### Table of minimum direct gap and ionisation energy for films that contain bismuth

Below are 8 films that contain bismuth with their minimum direct gap and ionisation energy. The values come from calculations with LDA, run in CP2K 2026.2. Before these calculations, the structures were relaxed with PBEsol.

| crystal | crystal structure | film | minimum direct gap (eV) | ionisation energy (eV) |
|---|---|---|---|---|
| BiVO4(001) | I4_1/a | 8.7 Å | 1.95 | 7.5 |
| NaBiTe2(11-20) | R3m | 5.2 Å | 1.00 | 5.5 |
| TiAlBi2O6(11-20) | R-3 | 11.1 Å | 0.99 | 5.0 |
| Tl2BiSbSe4(010) | C2/m | 4.2 Å | 1.46 | 5.0 |
| Ga3Bi2P(100) | Imm2 | 4.2 Å | 1.29 | 4.9 |
| Ga2In2BiP3(010) | Cm | 10.2 Å | 0.72 | 4.9 |
| Al3InBi3As(010) | Cm | 11.1 Å | 0.69 | 4.7 |
| Na6BiSb(11-20) | P-6m2 | 10.7 Å | 0.29 | 3.7 |

The largest value of the minimum direct gap is 1.95 eV, for BiVO4(001). The smallest is 0.29 eV, for Na6BiSb(11-20). The ionisation energy and the minimum direct gap tend to rise together. A higher ionisation energy mostly goes with a larger minimum direct gap. TiAlBi2O6(11-20) is an exception. Its ionisation energy is higher than that of Ga3Bi2P(100) (5.0 eV against 4.9 eV). But its minimum direct gap is smaller: 0.99 eV against 1.29 eV.